Table of density and volume per atom for crystals that contain tin

For 13 crystals that contain tin, the table gives the density and volume per atom as we calculate them with PBEsol, using the unnamed plane-wave code. The mean atomic mass does not come from the calculations: it follows from the formula.

\begin{tabular}{lrrr}
\hline
crystal & mean atomic mass (u) & density (g/cm³) & volume per atom (Å³) \\
\hline
ZnSn2N2 (P-4m2) & 66 & 6.39 & 17.2 \\
SnO2 (R-3m) & 50 & 6.35 & 13.1 \\
SnO (CsCl type) & 67 & 7.63 & 14.7 \\
Ta3Sn (Pm-3n) & 165 & 15.09 & 18.2 \\
SnO (rock salt) & 67 & 6.99 & 16.0 \\
CuSn3 (P6\_3/mmc) & 105 & 7.36 & 23.7 \\
ZnSnN2 (P-4m2) & 53 & 6.55 & 13.4 \\
GeSn2 (fluorite) & 103 & 6.38 & 26.9 \\
Ge2Sn (antifluorite) & 88 & 5.89 & 24.8 \\
SnC (rock salt) & 65 & 8.13 & 13.4 \\
Cu2ZnSnSe4 (I-42m) & 78 & 5.75 & 22.6 \\
HfSnO3 (R-3) & 69 & 6.62 & 17.3 \\
CaSnSe3 (cubic perovskite) & 79 & 4.64 & 28.3 \\
\hline
\end{tabular}

The volume per atom is largest for CaSnSe3, at 28.3 Å³, and smallest for SnO2, at 13.1 Å³. Sorting the rows by volume per atom shows that the mean atomic mass mostly grows along with it, so a larger volume per atom tends to mean a higher mean atomic mass. The tendency does not hold for CaSnSe3 and Ta3Sn. Although CaSnSe3 has the larger volume per atom of the two, 28.3 Å³ against 18.2 Å³, its mean atomic mass of 79 u is lower than the 165 u of Ta3Sn. We split the table into the 4 crystals that contain oxygen and the others. The mean volume per atom is 15.3 Å³ for the first group and 20.9 Å³ for the second.